**Films with (110) faces: mean nearest-neighbour distance and density of states near the Fermi level**

For 14 films with (110) faces, the table gives mean nearest-neighbour distance and density of states near the Fermi level. The values come from PBEsol calculations run in VASP 6.6.1.

```
crystal         crystal structure                     film  mean nearest-neighbour distance (Å)  DOS within 0.2 eV of the Fermi level (states/eV per atom)
InSn2(110)                      –  12 Å, In at the surface                               2.9881                                                       0.64
MgAu(110)                       –   9 Å, Au at the surface                               2.7783                                                       0.33
Zr5Pt2Ru3(110)                  –  11 Å, Pt at the surface                               2.7697                                                       0.44
NbWMo(110)                      –   9 Å, Nb at the surface                               2.6733                                                       0.78
W2Mo3(110)                   C2/m                   12.6 Å                               2.6209                                                       0.80
FeCoPt2(110)                 Pmmm                    6.5 Å                               2.5804                                                       1.02
Hf2VRh(110)                P4/mmm                    4.5 Å                               2.5726                                                       1.15
TiMnRh2(110)                    –   8 Å, Ti at the surface                               2.5692                                                       0.74
AlCu(110)                  P4/mmm                    6.0 Å                               2.5522                                                       0.35
ZnAlPd(110)          half-Heusler                   10.4 Å                               2.4959                                                       0.42
MnCo2Sb(110)              Heusler                    8.4 Å                               2.4759                                                       0.58
TiFeCo2(110)                    –   8 Å, Ti at the surface                               2.3862                                                       0.78
CoSi2(110)               fluorite                    7.5 Å                               2.2890                                                       0.64
MgTaN2(110)                P4/mmm                    8.7 Å                               2.1100                                                       0.17
```

The density of states near the Fermi level is highest for Hf2VRh(110) and lowest for MgTaN2(110), at 1.15 states/eV per atom and 0.17 states/eV per atom respectively. No clear trend links density of states near the Fermi level to mean nearest-neighbour distance in this set.